Computed minimum direct gaps for crystals that contain oxygen

Using VASP 6.6.1, the minimum direct gaps of 11 crystals that contain oxygen were calculated with mBJ. The results are tabulated below. The calculations were performed on structures relaxed in advance with PBEsol. The mean atomic mass is derived from the chemical formula rather than from the calculations. Calculations of this kind do not establish that every one of these crystals can be made. Some of them exist only on paper.

| crystal | mean atomic mass (u) | minimum direct gap (eV) |
|---|---|---|
| Ga2O3 (C2/m) | 37.5 | 4.57 |
| Sc3AlO6 (Cm) | 25.8 | 5.06 |
| Hf2SiGeO8 (I-4m2) | 48.8 | 6.84 |
| ZrHfO4 (P2_1/c) | 55.6 | 4.88 |
| AgSbO3 (R-3) | 55.5 | 1.22 |
| ZrHf2TiO8 (P-42m) | 52.0 | 4.51 |
| CO2 (P6_322) | 14.7 | 7.65 |
| LuYO3 (P6_3/mmc) | 62.4 | 5.25 |
| ZrHf2TiO8 (Pm) | 52.0 | 4.06 |
| Li2HfO3 (C2/c) | 40.1 | 6.12 |
| Li8CeO6 (R-3) | 19.4 | 2.63 |

The largest minimum direct gap in the table is found for CO2 (7.65 eV), the smallest for AgSbO3 (1.22 eV). No clear relation between the mean atomic mass and the minimum direct gap is seen in this table.